This table gives calculated values of the formation energy and transverse speed of sound for 9 crystals that contain aluminium, obtained with PET-OMat-S in UPET.

| crystal | structure | formation energy (eV/atom) | transverse speed of sound (km/s) |
|---|---|---|---|
| AlGa2InSb4 | Pmm2 | -0.12 | 2.18 |
| TaAlW5Mo | R3m | 0.01 | 2.41 |
| Al3Co3CuPt | P4mm | -0.49 | 2.99 |
| Al3PtRu2 | P4/mmm | -0.82 | 3.12 |
| Al6CoNi2 | P-31m | -0.27 | 3.10 |
| Sc5Al2N7 | C2/m | -1.68 | 5.88 |
| Nb2AlAsS4 | P-3m1 | -0.72 | 2.88 |
| AlNiPdBi | Pmn2_1 | -0.33 | 1.75 |
| Al3BP2N2 | Pm | -0.70 | 5.17 |

As a rule, a higher transverse speed of sound goes with a lower formation energy, though not in every case. Compare TaAlW5Mo (transverse speed of sound 2.41 km/s, formation energy 0.01 eV/atom) with AlNiPdBi (transverse speed of sound 1.75 km/s, formation energy -0.33 eV/atom). The transverse speed of sound is higher for TaAlW5Mo, but the formation energy is higher, contrary to the tendency.